## Computed density, Fermi velocity and mean nearest-neighbour distance for a set of crystals of space group P-6m2

For 19 crystals of space group P-6m2, the density, Fermi velocity and mean nearest-neighbour distance are given in the following table. The values were obtained from calculations with optB88-vdW in SIESTA. The mean atomic mass is not calculated in the same way as the other columns. It is obtained from the formula alone.

| crystal | mean atomic mass (u) | density (g/cm³) | mean Fermi velocity (×10⁵ m/s) | mean nearest-neighbour distance (Å) |
|---|---|---|---|---|
| MgPb3 | 161.48 | 8.9 | 10.815 | 3.324 |
| TaWN2 | 98.20 | 15.2 | 5.229 | 2.220 |
| HfTaC2 | 95.87 | 11.4 | 6.066 | 2.180 |
| TaNbC2 | 74.47 | 10.6 | 3.445 | 2.277 |
| In2PN | 68.66 | 4.5 | 2.229 | 2.330 |
| LaAlSi | 64.66 | 4.6 | 4.090 | 2.751 |
| BaAlSi | 64.13 | 3.8 | 4.431 | 2.871 |
| Co2GeP | 55.37 | 7.1 | 4.781 | 2.337 |
| Ni2GeP | 55.25 | 6.8 | 5.285 | 2.377 |
| Fe2GeP | 53.82 | 6.9 | 2.027 | 2.319 |
| ZrNbN2 | 53.04 | 7.7 | 4.121 | 2.245 |
| ZnSnN2 | 53.03 | 5.6 | 2.641 | 2.027 |
| Ti2SiGe | 49.11 | 4.6 | 3.199 | 2.609 |
| SrAlSi | 47.56 | 3.1 | 5.804 | 2.792 |
| Al3Ag | 47.20 | 4.6 | 10.587 | 2.839 |
| BeSiAs2 | 46.74 | 4.1 | 6.342 | 2.433 |
| ZnGeN2 | 41.51 | 5.1 | 3.047 | 1.906 |
| ZnSiN2 | 30.37 | 4.2 | 4.667 | 1.833 |
| BeSiP2 | 24.76 | 2.4 | 6.246 | 2.204 |

As a rule, crystals with a higher mean atomic mass are seen to have a higher density as well, although there are exceptions. Not all crystals follow the trend, as BaAlSi and ZnGeN2 show. The mean atomic mass is higher for BaAlSi (64.13 u versus 41.51 u), but the density of BaAlSi, 3.8 g/cm³, is lower than that of ZnGeN2, 5.1 g/cm³. Heavier atoms are found in BaAlSi than in ZnGeN2, and still BaAlSi has the lower density. The larger volume per atom accounts for this: 28.038 Å³ in BaAlSi, against 13.549 Å³ in ZnGeN2. The 3 crystals that contain tantalum have a mean density of 12.4 g/cm³. For the others, a mean of 5.2 g/cm³ is found. The density ranges from 2.4 g/cm³ for BeSiP2 to 15.2 g/cm³ for TaWN2. A single element is replaced by the next one down its group in the series ZnSiN2 4.2 g/cm³, ZnGeN2 5.1 g/cm³, ZnSnN2 5.6 g/cm³. At each step, the density rises.